We list below the lattice parameter c and volume per atom of 18 crystals of space group I-42d that contain sulfur. None of these numbers is measured: all come from PET-OMAD-S calculations run in UPET 0.3.1.

| crystal | c (Å) | volume per atom (Å³) |
|---|---|---|
| NaGaS2 | 8.989 | 22.564 |
| LiInS2 | 11.144 | 22.401 |
| TlCuS2 | 11.181 | 21.760 |
| Y2CdS4 | 8.080 | 23.514 |
| La2PbS4 | 8.748 | 23.569 |
| NaAlS2 | 8.982 | 22.322 |
| GeS2 | 9.056 | 23.440 |
| AlAuS2 | 10.554 | 20.495 |
| La2CdS4 | 8.895 | 22.636 |
| Sc2CdS4 | 7.455 | 20.320 |
| CsInS2 | 8.766 | 31.316 |
| LiBS2 | 8.039 | 14.483 |
| ScCuS2 | 11.156 | 20.215 |
| RbInS2 | 8.759 | 29.678 |
| KInS2 | 8.894 | 28.414 |
| MgCdS2 | 11.495 | 23.576 |
| SiS2 | 8.621 | 21.757 |
| NaInS2 | 10.125 | 26.306 |

The lattice parameter c is largest for MgCdS2, at 11.495 Å, and smallest for Sc2CdS4, at 7.455 Å. For these crystals, the lattice parameter c does not rise or fall in any regular way with the volume per atom. The series NaAlS2 8.982 Å, NaGaS2 8.989 Å, NaInS2 10.125 Å differs in one element only, taken from successive rows of one group. The lattice parameter c rises at every step. Take AlAuS2 and Sc2CdS4: their volumes per atom (20.495 Å³ and 20.320 Å³) are close, while their lattice parameters c (10.554 Å and 7.455 Å) are clearly apart.